I calculated the defect formation energy and gap between filled and empty levels of 11 point defects in crystals that contain yttrium with PBE, running VASP, and set out the values in the table below.

| crystal | crystal structure | defect | defect formation energy (eV) | gap between filled and empty levels (eV) |
|---|---|---|---|---|
| YScInN3 | P3m1 | Sc-on-In antisite, cell of 24 atoms | -4.176 | 0.980 |
| La2Lu2Y2O9 | P3m1 | Lu-on-La antisite (site 2 of 2), cell of 45 atoms | -0.284 | 3.774 |
| YAuO2 | P6_3/mmc | Au vacancy, −1.5% biaxial strain in the (0001) plane, cell of 31 atoms | 1.095 | 0.000 |
| YScGaN3 | P3m1 | N interstitial, cell of 25 atoms | 3.003 | 0.000 |
| Y2Al2GaInN6 | P1 | In-on-Y antisite (site 1 of 2), cell of 36 atoms | 3.098 | 1.944 |
| Y3Sc2AlN6 | P2/m | N vacancy (next to 4 Sc and 2 Y), cell of 23 atoms | 3.293 | 0.000 |
| YNbO4 | P2_1 | Nb-on-Y antisite, cell of 24 atoms | 3.970 | 0.000 |
| YPtBi | half-Heusler | Pt-on-Y antisite, cell of 24 atoms | 4.261 | 0.000 |
| Y4AsClO4 | P2/m | O vacancy (site 2 of 2), cell of 29 atoms | 6.279 | 0.596 |
| YTaO4 | P2/c | O vacancy (3-fold site), cell of 23 atoms | 6.518 | 1.069 |
| LuYO3 | R32 | O vacancy (site 2 of 2), cell of 29 atoms | 6.570 | 1.367 |

For these crystals, gap between filled and empty levels and defect formation energy seem to vary independently of one another. I have separated the 3 crystals that contain scandium from the rest. Their mean defect formation energy is 0.707 eV, against 3.938 eV for the others. The defect formation energy ranges from -4.176 eV for the Sc-on-In antisite in YScInN3 to 6.570 eV for the O vacancy in LuYO3. All defect energies refer to neutral defects, with atoms exchanged with the pure elements.